# Ionisation energy and electron affinity in a set of sheets that contain indium

This entry holds the ionisation energy and electron affinity of 9 sheets that contain indium, as calculated with r2SCAN+D4 in VASP. Before these calculations, all structures were relaxed with PBE+D3(BJ).

```
crystal            form  ionisation energy (eV)  electron affinity (eV)
InBiTeSe2  single layer                    5.54                     4.8
InS            3 layers                    6.24                     4.7
In2SeS         2 layers                    6.21                     4.6
InSe           2 layers                    5.91                     4.4
MgIn2Se4   single layer                    5.60                     4.3
In3TeSeS       2 layers                    5.69                     4.3
GaInS2         2 layers                    6.13                     4.1
GaInSe2    single layer                    6.22                     4.1
Ga5InTe6       2 layers                    5.11                     3.6
```

Of all entries, InS shows the highest ionisation energy (6.24 eV) and Ga5InTe6 the lowest (5.11 eV). There is no clear link between electron affinity and ionisation energy in this set. The 3 crystals that contain tellurium have a mean ionisation energy of 5.45 eV, the others one of 6.05 eV.